I calculated the mean nearest-neighbour distance, maximum atomic spin moment and density of 18 crystals of space group R3 that contain oxygen with PBE, using Quantum ESPRESSO, and the values are collected in the table below. The mean atomic mass I list is simply worked out from the formula of each crystal.

```
crystal    mean nearest-neighbour distance (Å)  max. spin moment of an atom (μB)  mean atomic mass (u)  density (g/cm³)
MnFeP2O6                                  1.66                               3.9                 26.87            2.847
ScTiFe2O6                                 1.97                               3.6                 30.05            4.580
LaFe2BiO6                                 2.05                               3.6                 55.56            7.334
Mn3CrO6                                   1.95                               3.5                 31.28            5.218
Mn2InBiO6                                 2.06                               3.5                 52.97            7.308
Sc2FeRuO6                                 2.02                               3.4                 34.28            5.089
Fe2RuBiO6                                 2.00                               3.4                 51.77            7.252
Ti2FeRuO6                                 1.95                               3.3                 34.86            5.525
MnFeBi2O6                                 2.05                               3.3                 62.47            8.413
YCr2BiO6                                  2.08                               2.5                 49.79            6.524
Cr2BiPO6                                  1.82                               2.3                 43.99            5.835
CsNiP3O9                                  1.68                               1.7                 30.61            3.077
Ti2ZnNiO6                                 1.92                               1.5                 31.58            5.027
FeNi2SbO6                                 1.97                               1.5                 39.10            6.214
FeNi2AsO6                                 1.92                               1.5                 34.41            5.838
FeNi2PO6                                  1.81                               1.4                 30.02            5.450
Sc2FeCoO6                                 1.96                               1.1                 30.07            4.919
V3AlO6                                    1.74                               0.9                 27.58            2.298
```

As far as I can see, mean nearest-neighbour distance and mean atomic mass tend to rise together here. Compare ScTiFe2O6 with Cr2BiPO6. The mean nearest-neighbour distance of ScTiFe2O6 is 1.97 Å, that of Cr2BiPO6 1.82 Å, but the mean atomic mass of ScTiFe2O6, 30.05 u, is lower than that of Cr2BiPO6, 43.99 u. I see this again for Sc2FeCoO6 against FeNi2AsO6. The values of 1.96 Å and 1.92 Å make Sc2FeCoO6 the one with the larger mean nearest-neighbour distance, whereas its mean atomic mass, at 30.07 u, is lower than the value for FeNi2AsO6, 34.41 u. In FeNi2PO6 1.81 Å, FeNi2AsO6 1.92 Å, FeNi2SbO6 1.97 Å, each step down the group gives a larger value of mean nearest-neighbour distance.